### Computed work function, density of states near the Fermi level and mean nearest-neighbour distance for films that contain titanium

Listed below are 13 films that contain titanium together with their work function, density of states near the Fermi level and mean nearest-neighbour distance, as calculated with PBEsol using Quantum ESPRESSO.

```
crystal        crystal structure                     film  work function (eV)  DOS within 0.2 eV of the Fermi level (states/eV per atom)  mean nearest-neighbour distance (Å)
TiIrO4(010)               P2_1/c                    4.6 Å                 6.3                                                      0.814                               1.8444
Ti4VCN4(001)                Immm                    7.4 Å                 3.3                                                      0.589                               2.0199
TiNbCN(11-20)               P3m1                    4.4 Å                 3.8                                                      0.782                               2.0261
LaTiO3(001)                 Pnma                    8.3 Å                 2.7                                                      0.479                               2.0288
TiNbN2(11-20)              P-6m2                    5.8 Å                 4.0                                                      0.642                               2.0316
TiN(001)               rock salt                    6.3 Å                 2.9                                                      0.389                               2.0413
Ti2CN(110)                P4/mmm                    6.4 Å                 3.6                                                      0.308                               2.0753
TiNi4W(100)                 C2/m                    7.7 Å                 5.0                                                      1.077                               2.4930
TiPtSi2(010)                   –  11 Å, Si at the surface                 4.0                                                      0.756                               2.4960
ZrTiSi2(010)              Pmc2_1                   10.3 Å                 3.8                                                      0.718                               2.5046
Ti2AuPt(110)              P4/mmm                    6.0 Å                 4.3                                                      1.023                               2.6867
TiTa(010)                   Cmmm                   13.7 Å                 4.7                                                      1.729                               2.7317
Ti3Ag(0001)             P6_3/mmc                    7.2 Å                 4.4                                                      1.851                               2.7855
```

- The largest work function in the table belongs to TiIrO4(010) (6.3 eV), the smallest to LaTiO3(001) (2.7 eV).
- The work function and the density of states near the Fermi level tend to rise together: where the work function is larger, the density of states near the Fermi level is mostly higher too.
- The trend does not hold for TiIrO4(010) and Ti3Ag(0001). Although the work function of TiIrO4(010) is larger, at 6.3 eV compared with 4.4 eV, its density of states near the Fermi level is lower: 0.814 states/eV per atom against 1.851 states/eV per atom.
- A mean work function of 3.5 eV is found for the 5 crystals that contain nitrogen, compared with 4.4 eV for the rest.